Results for crystals that contain chlorine: band gap, effective hole mass and density

The table below lists the band gap, effective hole mass and density of 8 crystals that contain chlorine, which I calculated with TPSS in VASP 6.6.1.

\begin{tabular}{lrrrr}
\hline
crystal & structure & band gap (eV) & hole mass (mₑ) & density (g/cm³) \\
\hline
CsRbAgSbCl6 & F-43m & 1.5 & 0.42 & 3.507 \\
CsRbAgBiCl6 & F-43m & 1.9 & 0.45 & 3.848 \\
K2PtCl6 & Fm-3m & 2.1 & 2.82 & 3.141 \\
Rb2AgBiCl6 & Fm-3m & 1.9 & 0.45 & 3.638 \\
CsRbAgAsCl6 & F-43m & 1.3 & 0.42 & 3.538 \\
Rb2AgSbCl6 & Fm-3m & 1.4 & 0.41 & 3.288 \\
Cs3SbAsCl9 & P3m1 & 2.7 & 1.23 & 3.087 \\
NaLiCl2 & P4/mmm & 5.7 & 1.27 & 2.073 \\
\hline
\end{tabular}

I obtain the largest effective hole mass for K2PtCl6, with 2.82 mₑ, and the smallest for Rb2AgSbCl6, with 0.41 mₑ. Looking at the effective hole masses and band gaps together, a larger effective hole mass is mostly accompanied by a larger band gap. For K2PtCl6 and Cs3SbAsCl9, the trend is reversed: K2PtCl6 has the larger effective hole mass of the two (2.82 mₑ and 1.23 mₑ), but the band gap of K2PtCl6 (2.1 eV) is smaller than that of Cs3SbAsCl9 (2.7 eV).